# Calculated values of defect formation energy, outward shift of the neighbours and maximum shift of a host atom for point defects in crystals that contain gallium

Calculations with PBE+D3(BJ) in GPAW gave the defect formation energy, outward shift of the neighbours and maximum shift of a host atom of 11 point defects in crystals that contain gallium, which are listed in the table.

```json
[
  {"crystal": "GaInS2", "crystal structure": "P-6m2", "defect": "Ga-on-In antisite, cell of 32 atoms", "defect formation energy (eV)": -0.3, "mean outward shift of neighbours (Å)": -0.13, "max. shift of a host atom (Å)": 0.189},
  {"crystal": "Ga4TeSeS2", "crystal structure": "P3m1", "defect": "Te-on-S antisite (site 1 of 2), cell of 32 atoms", "defect formation energy (eV)": 0.8, "mean outward shift of neighbours (Å)": 0.10, "max. shift of a host atom (Å)": 0.106},
  {"crystal": "GaInTeSe", "crystal structure": "P3m1", "defect": "Te vacancy (next to 3 Ga), cell of 31 atoms", "defect formation energy (eV)": 2.6, "mean outward shift of neighbours (Å)": -0.24, "max. shift of a host atom (Å)": 0.250},
  {"crystal": "Ga4Te3S", "crystal structure": "P3m1", "defect": "S-on-Te antisite (site 2 of 3), cell of 32 atoms", "defect formation energy (eV)": -0.7, "mean outward shift of neighbours (Å)": -0.10, "max. shift of a host atom (Å)": 0.100},
  {"crystal": "GaP", "crystal structure": "zinc blende", "defect": "P vacancy, cell of 31 atoms", "defect formation energy (eV)": 3.6, "mean outward shift of neighbours (Å)": -0.23, "max. shift of a host atom (Å)": 0.227},
  {"crystal": "Ga4TeSe3", "crystal structure": "P3m1", "defect": "Ga-on-Te antisite, cell of 32 atoms", "defect formation energy (eV)": 2.1, "mean outward shift of neighbours (Å)": -0.17, "max. shift of a host atom (Å)": 0.207},
  {"crystal": "Ga2TeSe", "crystal structure": "P-6m2", "defect": "Ga-on-Te antisite, cell of 32 atoms", "defect formation energy (eV)": 2.0, "mean outward shift of neighbours (Å)": 0.06, "max. shift of a host atom (Å)": 0.100},
  {"crystal": "GaTe", "crystal structure": "C2/m", "defect": "Te vacancy (site 3 of 3), cell of 35 atoms", "defect formation energy (eV)": 1.8, "mean outward shift of neighbours (Å)": -0.18, "max. shift of a host atom (Å)": 0.703},
  {"crystal": "Ga4Te2SeS", "crystal structure": "P3m1", "defect": "S-on-Te antisite (site 2 of 2), cell of 32 atoms", "defect formation energy (eV)": -0.9, "mean outward shift of neighbours (Å)": -0.09, "max. shift of a host atom (Å)": 0.087},
  {"crystal": "GaIn3Se3S", "crystal structure": "P3m1", "defect": "S-on-Se antisite (site 1 of 3), cell of 32 atoms", "defect formation energy (eV)": -0.3, "mean outward shift of neighbours (Å)": -0.03, "max. shift of a host atom (Å)": 0.029},
  {"crystal": "Ga2In2TeSe3", "crystal structure": "P3m1", "defect": "Se vacancy (site 1 of 3), cell of 31 atoms", "defect formation energy (eV)": 2.3, "mean outward shift of neighbours (Å)": -0.28, "max. shift of a host atom (Å)": 0.283}
]
```

Across the table, the outward shift of the neighbours ranged from −0.28 Å for the Se vacancy in Ga2In2TeSe3 to 0.10 Å for the Te-on-S antisite in Ga4TeSeS2. Where the maximum shift of a host atom was larger, the outward shift of the neighbours was usually smaller. The Te-on-S antisite in Ga4TeSeS2 (maximum shift of a host atom 0.106 Å, outward shift of the neighbours 0.10 Å) and the S-on-Te antisite in Ga4Te2SeS (maximum shift of a host atom 0.087 Å, outward shift of the neighbours −0.09 Å) did not fit: the crystal with the larger maximum shift of a host atom had the larger outward shift of the neighbours. Likewise, the Te vacancy in GaTe showed the larger maximum shift of a host atom (0.703 Å, compared with 0.250 Å for the Te vacancy in GaInTeSe), while its outward shift of the neighbours was larger (−0.18 Å, compared with −0.24 Å). The 5 crystals that contain sulfur had a mean outward shift of the neighbours of −0.05 Å. The others had a mean of −0.17 Å. All defects were treated as neutral. Defect energies were computed for atoms exchanged with the pure elements.